The table lists the shear modulus and volume per atom of 10 crystals of space group Pm, calculated with PET-OMat-S in UPET. Unlike the other columns, the mean atomic mass requires no calculation, only the formula.

| crystal | shear modulus (GPa) | mean atomic mass (u) | volume per atom (Å³) |
|---|---|---|---|
| Cs3KAg2Sb2 | 5.38 | 112.14 | 42.0 |
| Co2Ag2Si3Ge | 39.83 | 61.31 | 14.7 |
| Zr2Hf4TiIrSi8 | 77.17 | 85.07 | 16.6 |
| Sc3GaIn2N6 | 78.26 | 43.19 | 11.8 |
| Ru3W3P2 | 89.78 | 114.58 | 14.6 |
| Pd3Pt3Si2Ge | 50.92 | 114.81 | 15.0 |
| Co2Ag2SiGe3 | 33.64 | 72.45 | 15.6 |
| IrRu7Si6Ge2 | 99.33 | 75.84 | 14.0 |
| Al4SbAs2N | 37.23 | 49.19 | 20.8 |
| HfTiN | 117.47 | 80.12 | 14.0 |

Crystals with a larger volume per atom tend to have a lower shear modulus. Zr2Hf4TiIrSi8 and Co2Ag2Si3Ge depart from this. Zr2Hf4TiIrSi8 has the larger volume per atom (16.6 Å³ against 14.7 Å³), yet its shear modulus is higher (77.17 GPa against 39.83 GPa). The shear modulus ranges from 5.38 GPa for Cs3KAg2Sb2 to 117.47 GPa for HfTiN.